Results for crystals that contain arsenic: effective hole mass and minimum direct gap

The table lists 12 crystals that contain arsenic with their effective hole mass and minimum direct gap. We calculated these values with PBEsol, using Quantum ESPRESSO 7.5. The crystal structures were relaxed beforehand with PBE.

\begin{tabular}{lrr}
\hline
crystal & hole mass (mₑ) & minimum direct gap (eV) \\
\hline
Ga3As2P (P3m1) & 0.079 & 0.452 \\
AlGa2As3 (Imm2) & 0.098 & 0.601 \\
Al4SbAs3 (Amm2) & 0.202 & 0.658 \\
Al4SbAs3 (R3m) & 0.233 & 0.537 \\
Al3SbAsP (P3m1) & 0.234 & 0.520 \\
Al3As2P (P3m1) & 0.255 & 1.911 \\
B3SbAsP (P3m1) & 0.264 & 1.389 \\
Al5As3P2 (R3m) & 0.271 & 1.938 \\
Al3AsP2 (P3m1) & 0.297 & 2.251 \\
Al4AsP3 (R3m) & 0.327 & 2.150 \\
K2CuAs (Cmcm) & 1.587 & 1.072 \\
Li2TaAsO6 (R3) & 3.673 & 2.966 \\
\hline
\end{tabular}

Crystals with a larger effective hole mass tend to have a larger minimum direct gap. The trend is not strict. An exception appears for K2CuAs and Al5As3P2. Their effective hole masses are 1.587 mₑ and 0.271 mₑ, so the effective hole mass of K2CuAs is larger. Their minimum direct gaps are 1.072 eV and 1.938 eV, so the minimum direct gap of K2CuAs is smaller. The effective hole mass reaches its maximum of 3.673 mₑ for Li2TaAsO6. Its minimum, 0.079 mₑ, belongs to Ga3As2P. Averaged over the 8 crystals that contain aluminium, the effective hole mass is 0.240 mₑ. The other crystals give a mean of 1.401 mₑ.